Table of lattice parameters a for crystals of space group P4mm that contain tellurium

Below are the lattice parameters a of 11 crystals of space group P4mm that contain tellurium. The calculations used r2SCAN as implemented in VASP. The column for mean atomic mass comes from the formula, not from the calculations.

\begin{tabular}{lrr}
\hline
crystal & a (Å) & mean atomic mass (u) \\
\hline
K2Cu2TeSe & 4.4466 & 69 \\
LaYCu2Te2O2 & 4.0778 & 80 \\
NaGaTeSe & 3.4563 & 75 \\
Rb2Cu2TeSe & 4.5368 & 84 \\
Li2Cu2TeSe & 4.0226 & 58 \\
AlAuTeSe & 3.9570 & 108 \\
CsNa2CuTe2 & 5.3726 & 83 \\
LaInCu2Te2O2 & 4.0574 & 84 \\
SrHfSb2Te2 & 4.2505 & 127 \\
Na2Cu2TeSe & 4.2160 & 63 \\
Cu3Te2 & 4.0543 & 89 \\
\hline
\end{tabular}

The lattice parameter a ranges from 3.4563 Å for NaGaTeSe to 5.3726 Å for CsNa2CuTe2. Sorting the rows by lattice parameter a leaves the mean atomic mass without any recognisable pattern. Averaged over the 8 crystals that contain copper, the lattice parameter a is 4.3480 Å. For the rest it is 3.8879 Å.